## Tabulated band gap, electron affinity and ionisation energy of sheets that contain tellurium

Listed below are 9 sheets that contain tellurium together with their band gap, electron affinity and ionisation energy. These values were obtained from HSE06@PBE calculations in GPAW. The crystal structures used here had previously been relaxed with PBE+D3(BJ).

\begin{tabular}{lrrrr}
\hline
crystal & form & band gap (eV) & electron affinity (eV) & ionisation energy (eV) \\
\hline
CdMoTeO6 & 2 layers & 4.5 & 4.442 & 8.9 \\
BiSbTeSe2 & single layer & 1.4 & 4.430 & 5.8 \\
Bi3SbTe6 & single layer & 1.4 & 4.096 & 5.5 \\
InBi2SbTe3Se3 & 2 layers & 0.7 & 4.638 & 5.4 \\
Bi4Sb2Te9 & single layer & 1.3 & 4.069 & 5.3 \\
Bi2Te3 & parallel, Te over a deeper Te & 0.8 & 4.218 & 5.1 \\
GaTe & turned 180°, Te over a hollow & 1.4 & 3.689 & 5.1 \\
BiSbTe3 & turned 180°, Te over a deeper Te & 0.8 & 4.118 & 4.9 \\
BiSb3Te5Se & 2 layers & 0.6 & 4.225 & 4.8 \\
\hline
\end{tabular}

- The data indicate that band gap and ionisation energy tend to increase together. A larger band gap is mostly accompanied by a higher ionisation energy.
- This does not hold for GaTe and InBi2SbTe3Se3. The band gap is 1.4 eV for GaTe and 0.7 eV for InBi2SbTe3Se3, whereas the ionisation energy is 5.1 eV for GaTe and 5.4 eV for InBi2SbTe3Se3, so that the ionisation energy of GaTe is lower.
- At 4.5 eV, the band gap of CdMoTeO6 is the largest in this set. That of BiSb3Te5Se, at 0.6 eV, is the smallest.